Results for gallium-doped crystals: distance to the site's neighbours and substitution energy

We calculate the distance to the site's neighbours and substitution energy of 7 gallium-doped crystals with PET-MAD-S 1.6, using UPET, and collect the results in the table below.

```
crystal     crystal structure                      defect  mean distance to neighbours (Å)  substitution energy (eV)
YCu                 CsCl type  Ga-doped, cell of 32 atoms                           3.0446                     -0.92
Li4ZnAg2Ge                R3m  Ga-doped, cell of 32 atoms                           2.6985                      0.18
PtSb2                    Pa-3  Ga-doped, cell of 48 atoms                           2.6686                      0.32
In3Ni2                  P-3m1  Ga-doped, cell of 30 atoms                           2.5206                     -0.20
SiGe              zinc blende  Ga-doped, cell of 32 atoms                           2.4252                     -0.18
CoSi2                fluorite  Ga-doped, cell of 24 atoms                           2.3630                      0.74
SiC                      R-3m  Ga-doped, cell of 28 atoms                           2.0176                      1.24
```

Ga-doped SiC gives the highest substitution energy, 1.24 eV. At the other end, Ga-doped YCu gives -0.92 eV. Sorting by substitution energy, we find that the distance to the site's neighbours mostly falls as the substitution energy rises. Ga-doped Li4ZnAg2Ge departs from this tendency. Its substitution energy is higher than that of Ga-doped In3Ni2 (0.18 eV against -0.20 eV), but its distance to the site's neighbours is larger (2.6985 Å against 2.5206 Å). Ga-doped PtSb2 and Ga-doped SiGe contradict the tendency too. The substitution energy is 0.32 eV for Ga-doped PtSb2 and -0.18 eV for Ga-doped SiGe, so Ga-doped PtSb2 has the higher substitution energy, yet the distance to the site's neighbours of Ga-doped PtSb2, at 2.6686 Å, is larger than the value of 2.4252 Å for Ga-doped SiGe. The 3 crystals that contain silicon have a mean substitution energy of 0.60 eV, and the others have one of -0.16 eV. All defects carry no charge. Their energies assume that atoms are exchanged with the pure elements.